# Table of distance to the site's neighbours and change in volume per atom for point defects in crystals that contain selenium

For 14 point defects in crystals that contain selenium, the distance to the site's neighbours and change in volume per atom were calculated with r2SCAN, using VASP, and are collected in the table.

```
crystal	crystal structure	defect	mean distance to neighbours (Å)	change in volume (%)
Cu2Se	Cmcm	25% As	2.35	-1.096
MgPbTeSe	R3m	Al-doped, cell of 28 atoms	2.97	-1.702
In2TeSe	R-3m	14.3% P	2.81	-1.595
CdSe	wurtzite	25% Sb	2.83	3.542
Ba3SrH6Se12N2	P-6	P-doped, cell of 24 atoms	1.62	-0.062
Mg2Cd2Te3Se	Cm	12.5% In	2.91	0.974
SnPb3Te3Se	P4/mmm	P-doped, cell of 32 atoms	2.99	-1.303
GeSn2Te2Se	P3m1	Tl-doped, cell of 24 atoms	3.09	0.267
In2CdSe4	P-42m	Cl-doped, cell of 28 atoms	2.72	1.591
Mg7SeS6	Imm2	16.7% Sb	2.86	5.258
CdHg2Te2Se	P3m1	As-doped, cell of 24 atoms	2.60	-0.922
ZnCd2Se2S	Cm	16.7% Cu	2.42	-0.601
NaMo3Se3	P6_3/m	Li-doped, cell of 28 atoms	3.42	-0.060
Ir2Se3	Pbcn	6.25% Co	2.45	-0.649
```

Of the listed crystals, Mg7SeS6 with 16.7% Sb has the largest change in volume per atom, at 5.258 %, and Al-doped MgPbTeSe the smallest, at -1.702 %. No clear relation between the distance to the site's neighbours and the change in volume per atom is seen in this table. For In2TeSe with 14.3% P and Mg7SeS6 with 16.7% Sb, the values of distance to the site's neighbours lie close together (2.81 Å, 2.86 Å), whereas those of change in volume per atom do not (-1.595 %, 5.258 %).